# Computed values of ionisation energy, minimum direct gap, mean nearest-neighbour distance and electron affinity: sheets that contain indium

Calculations with r2SCAN+D3(BJ) in the unnamed code gave the ionisation energy, minimum direct gap, mean nearest-neighbour distance and electron affinity shown here for 9 sheets that contain indium.

| crystal | form | ionisation energy (eV) | minimum direct gap (eV) | mean nearest-neighbour distance (Å) | electron affinity (eV) |
|---|---|---|---|---|---|
| Ga3InSe4 | 2 layers | 5.83 | 1.821 | 2.473 | 4.03 |
| In2Se3 | single layer | 5.70 | 1.759 | 2.595 | 4.00 |
| GaIn2Se3 | 2 layers | 5.83 | 1.680 | 2.512 | 4.19 |
| In2SeS | 2 layers | 6.00 | 1.659 | 2.583 | 4.37 |
| InSbS | 4 layers | 5.29 | 1.549 | 2.624 | 3.85 |
| InS | 3 layers | 6.20 | 1.549 | 2.523 | 4.65 |
| InTe | turned 180°, Te over a hollow | 5.26 | 1.419 | 2.814 | 3.86 |
| InGeTe3 | 2 layers | 5.51 | 1.147 | 2.629 | 4.36 |
| In2Bi2Sb2Te9 | 2 layers | 5.20 | 0.601 | 2.975 | 4.81 |

Crystals with a higher ionisation energy tend to have a smaller mean nearest-neighbour distance. An exception is InS: its ionisation energy is higher than that of Ga3InSe4 (6.20 eV against 5.83 eV), but its mean nearest-neighbour distance is larger (2.523 Å against 2.473 Å).